The table below lists the density and density of states near the Fermi level of 16 crystals of space group Pm-3m, as calculated with r2SCAN in VASP.

```
crystal,density (g/cm³),DOS within 0.2 eV of the Fermi level (states/eV per atom)
Mg3PbB,4.8,0.48
CaP6,2.0,0.42
ScZn3B,5.7,0.59
Nb4CN3,8.1,0.46
CdNi3C,8.9,0.79
Al3RhN,5.5,0.26
Ge,6.3,0.44
V4C3N,5.9,0.59
MgNi3C,6.5,0.84
GaIn3N4,8.1,0.20
NbSe,6.7,0.59
ZrHf3N4,12.2,0.30
HfTi3N4,7.7,0.42
Ni3HgC,11.3,0.75
YPt3B,14.2,0.53
Ru3SnC,10.7,0.28
```

Knowing the density of a crystal in this table does not allow a reliable estimate of its density of states near the Fermi level. The highest density of states near the Fermi level is found for MgNi3C and the lowest for GaIn3N4.